Films that contain manganese: maximum atomic spin moment, work function and density of states near the Fermi level

For 6 films that contain manganese I calculated the maximum atomic spin moment, work function and density of states near the Fermi level with LDA, using VASP 6.6.1, and collected the results below. The geometries used here were relaxed with PBEsol first.

| crystal | crystal structure | film | max. spin moment of an atom (μB) | work function (eV) | DOS within 0.2 eV of the Fermi level (states/eV per atom) |
|---|---|---|---|---|---|
| CaMnSi(100) | P4/nmm | 5.8 Å | 1.887 | 3.322 | 0.90 |
| MnSi(001) | P2_13 | 6.7 Å | 2.534 | 4.595 | 0.74 |
| MnGe(001) | P2_13 | 4.7 Å | 2.646 | 4.659 | 0.76 |
| MnCdCoSi(110) | P4mm | 3.9 Å | 2.993 | 4.834 | 1.21 |
| TaMn2Al(110) | Heusler | 8.4 Å | 1.954 | 4.897 | 1.07 |
| MnSe(10-10) | NiAs type | 13.1 Å | 3.587 | 5.003 | 0.92 |

Of all the crystals here, CaMnSi(100) has the smallest maximum atomic spin moment, 1.887 μB, and MnSe(10-10) the largest, 3.587 μB. Crystals with a larger maximum atomic spin moment mostly have a larger work function as well, though not in every case. This does not hold for MnGe(001) and TaMn2Al(110), though: the maximum atomic spin moment of MnGe(001) is larger (2.646 μB compared with 1.954 μB), yet its work function is smaller than that of TaMn2Al(110) (4.659 eV compared with 4.897 eV).